## Crystals of space group P-6m2 that contain silicon: mean nearest-neighbour distance and product of resistivity and mean free path

Each row holds one of 15 crystals of space group P-6m2 that contain silicon. The columns give the mean nearest-neighbour distance and product of resistivity and mean free path, calculated with PBEsol in the unnamed plane-wave code.

```
crystal	mean nearest-neighbour distance (Å)	resistivity × mean free path (×10⁻¹⁶ Ω m²)
TaSiC2	2.01	8.82
Mo2SiC	2.28	14.50
W2SiC	2.29	15.22
W2SiB	2.33	10.09
Nb2SiC	2.35	18.23
TaVSi2	2.42	14.14
Mo2SiP	2.45	13.09
ZrWSi2	2.45	10.52
TaNbSi2	2.48	10.49
W2SiGe	2.52	19.00
LaAlSi	2.72	64.79
SrAlSi	2.76	18.40
BaAlSi	2.83	20.26
SrCdSi	2.86	26.23
SrMgSi	2.90	32.98
```

Crystals with a larger product of resistivity and mean free path mostly have a larger mean nearest-neighbour distance as well. This is a tendency, and exceptions occur. W2SiC and TaNbSi2 go against this tendency. W2SiC has the larger product of resistivity and mean free path of the two (15.22 ×10⁻¹⁶ Ω m² against 10.49 ×10⁻¹⁶ Ω m²). Yet its mean nearest-neighbour distance is smaller (2.29 Å against 2.48 Å). Among these crystals, the mean nearest-neighbour distance is largest for SrMgSi (2.90 Å). It is smallest for TaSiC2 (2.01 Å).